Table of maximum zone-centre phonon frequency without LO shift, elastic constant C11 and elastic constant C33 for crystals that contain lead

I calculated the maximum zone-centre phonon frequency without LO shift, elastic constant C11 and elastic constant C33 for 8 crystals that contain lead with PET-MAD-S 1.6, using UPET, and list the results below.

| crystal | structure | max. phonon at Γ, no LO shift (cm⁻¹) | C11 (GPa) | C33 (GPa) |
|---|---|---|---|---|
| Sn5PbC6 | P3m1 | 633.3 | 238.97 | 267.08 |
| SiPbAs2 | I-42d | 397.4 | 106.20 | 44.53 |
| Zn2Pb2As3P | R3m | 293.4 | 101.05 | 105.45 |
| CaAl4PbS8 | P422 | 523.7 | 61.81 | 134.48 |
| HgSnPbSe3 | P3m1 | 151.5 | 59.58 | 69.56 |
| HgPbBi2 | P3m1 | 122.0 | 53.25 | 47.92 |
| CdGePbSe4 | I-4 | 278.4 | 35.99 | 17.05 |
| InPb2 | I4/mmm | 71.5 | 33.56 | 60.92 |

Of all entries, Sn5PbC6 shows the highest elastic constant C11 (238.97 GPa) and InPb2 the lowest (33.56 GPa). I see a general tendency for elastic constant C11 and maximum zone-centre phonon frequency without LO shift to increase together. The tendency does not hold for SiPbAs2 and CaAl4PbS8. Although SiPbAs2 has the higher elastic constant C11, 106.20 GPa compared with 61.81 GPa, its maximum zone-centre phonon frequency without LO shift of 397.4 cm⁻¹ is lower than the 523.7 cm⁻¹ of CaAl4PbS8.